Here are 12 crystals of space group R-3m, each with its mean nearest-neighbour distance and density. The numbers come from calculations with PBE, run in SIESTA.

```
crystal    mean nearest-neighbour distance (Å)  density (g/cm³)
Mg3Zn2O5                                2.1362            4.768
CaMgI2F2                                2.3757            3.007
SrCdF4                                  2.4115            4.974
NiIr                                    2.5945           16.137
RbCd4P3                                 2.7416            5.013
RbCd4As3                                2.8291            5.596
Pb4TeSe3                                3.1522            7.771
Ca3P2O8                                 1.7381            3.366
YSc2Al2N5                               2.1940            4.583
InBiN2                                  2.4531            9.430
BaCaF4                                  2.4366            4.149
CuSbS2                                  2.6402            5.339
```

The mean nearest-neighbour distance and the density mostly move together. A larger mean nearest-neighbour distance usually comes with a higher density. RbCd4P3 and InBiN2 go against this tendency. RbCd4P3 has the larger mean nearest-neighbour distance, 2.7416 Å against 2.4531 Å. Yet its density is lower, 5.013 g/cm³ against 9.430 g/cm³. One more pair runs against the pattern, RbCd4As3 and NiIr. Of the two, RbCd4As3 has the larger mean nearest-neighbour distance, 2.8291 Å against 2.5945 Å. Its density is still lower, at 5.596 g/cm³ compared with 16.137 g/cm³ for NiIr.

With PBE, crystals usually come out slightly too large. Their densities are then slightly too low.